Young's modulus, elastic constant C44 and elastic constant C11 for a set of crystals of space group F-43m

For 16 crystals of space group F-43m, Young's modulus, elastic constant C44 and elastic constant C11 were calculated with MACE at the MACE-MPA-0 level, and the results are collected below.

| crystal | Young's modulus (GPa) | C44 (GPa) | C11 (GPa) |
|---|---|---|---|
| LiLu4AlTe8 | 34 | 15.0 | 46 |
| CuRh2P2I2 | 25 | 8.8 | 62 |
| CaYMg4 | 58 | 26.0 | 63 |
| In2AsP | 64 | 34.5 | 79 |
| Ag2PdSn | 39 | 40.5 | 89 |
| InCo4AuSe8 | 72 | 33.5 | 105 |
| CrCoCuPb | 55 | 57.1 | 109 |
| NiPdRh4S8 | 62 | 20.5 | 130 |
| InMo4S8 | 114 | 49.0 | 145 |
| LiTi4TlO8 | 72 | 26.2 | 150 |
| AlCoNiCu | 112 | 119.5 | 169 |
| ErNi4Ag | 169 | 72.8 | 217 |
| TiNbCu4 | 150 | 57.9 | 218 |
| TiNbRh4 | 210 | 101.2 | 285 |
| TiTaRu4 | 151 | 72.7 | 298 |
| Be4GaRe | 201 | 76.3 | 326 |

Among these crystals, TiNbRh4 has the highest Young's modulus (210 GPa) and CuRh2P2I2 the lowest (25 GPa). Where the Young's modulus is higher, the elastic constant C11 is usually higher too. For In2AsP and CrCoCuPb, things go the other way: In2AsP leads in Young's modulus with 64 GPa against 55 GPa, but its elastic constant C11 is lower, at 79 GPa compared with 109 GPa.